### Distance to the site's neighbours and change in volume per atom for a set of antimony-doped crystals

The values in the table come from PET-OMat-S+D3(BJ) calculations in UPET 0.3.1 and give the distance to the site's neighbours and change in volume per atom of 10 antimony-doped crystals.

```
crystal,crystal structure,defect,mean distance to neighbours (Å),change in volume (%)
CaSnB2O6,R-3,"Sb-doped, cell of 40 atoms",2.02,-0.7
CsGdCdTe3,Cmcm,"Sb-doped, cell of 36 atoms",2.99,-0.2
Sn3Se5S,P3m1,"Sb-doped, cell of 36 atoms",2.76,-0.1
ScTaPb2O6,Amm2,"Sb-doped, cell of 30 atoms",2.05,0.2
Sc2S3,Fddd,"Sb-doped, cell of 40 atoms",2.86,1.0
Al2SeS,P-6m2,"Sb-doped, −2.25% biaxial strain in the (0001) plane, cell of 32 atoms",2.65,1.7
WMo3TeS7,P3m1,"Sb-doped, cell of 36 atoms",2.82,1.8
W2Mo2TeS7,P3m1,"Sb-doped, cell of 36 atoms",2.60,2.4
Mg8SiGe3,Pm-3m,"Sb-doped, cell of 24 atoms",2.89,2.8
SiO2,I4/mcm,"Sb-doped, cell of 24 atoms",2.05,4.1
```

In this table, the change in volume per atom does not follow the distance to the site's neighbours in any clear way. The distance to the site's neighbours ranges from 2.02 Å for Sb-doped CaSnB2O6 to 2.99 Å for Sb-doped CsGdCdTe3. The distance to the site's neighbours hardly separates Sb-doped CaSnB2O6 (2.02 Å) from Sb-doped SiO2 (2.05 Å), yet their change in volume per atom does: −0.7 % against 4.1 %. For the crystals that contain oxygen, 3 in number, the mean distance to the site's neighbours is 2.04 Å, while the remaining crystals average 2.80 Å.